### Volume per atom, formation energy and band gap for a set of crystals of space group R3m that contain selenium

For this exercise we took 9 crystals of space group R3m that contain selenium and calculated their volume per atom, formation energy and band gap with PBEsol, using VASP 6.6.1. The results are in the table. Unlike the other columns, the mean atomic mass needed no calculation. We worked it out from the formula.

| crystal | volume per atom (Å³) | formation energy (eV/atom) | mean atomic mass (u) | band gap (eV) |
|---|---|---|---|---|
| Be3HgSe2S2 | 17.96 | -0.65 | 56.21 | 0.444 |
| NbCu3SeS3 | 20.40 | -0.60 | 57.34 | 1.540 |
| ZnBeSe2 | 19.65 | -0.69 | 58.08 | 2.225 |
| NaAsSe2 | 22.92 | -0.51 | 63.96 | 0.484 |
| Zn5Te2Se2S | 23.91 | -0.54 | 77.21 | 0.350 |
| CrCdSe2 | 25.61 | -0.25 | 80.59 | 0.000 |
| Mg2Cd2HgSe5 | 27.56 | -0.74 | 86.89 | 0.396 |
| Cd5TeSe2S2 | 27.94 | -0.52 | 91.17 | 0.000 |
| ZnSn4Te4Se | 28.43 | -0.28 | 112.96 | 0.000 |

We split the table into two groups. The 3 crystals that contain tellurium had a mean band gap of 0.117 eV, and the rest had a mean of 0.848 eV. Next we compared the volume per atom with the band gap. Crystals with a larger volume per atom mostly had a smaller band gap, though not in every case. The trend did not hold for every pair. NbCu3SeS3 had the larger volume per atom (20.40 Å³ against 17.96 Å³), yet its band gap (1.540 eV) was larger than that of Be3HgSe2S2 (0.444 eV).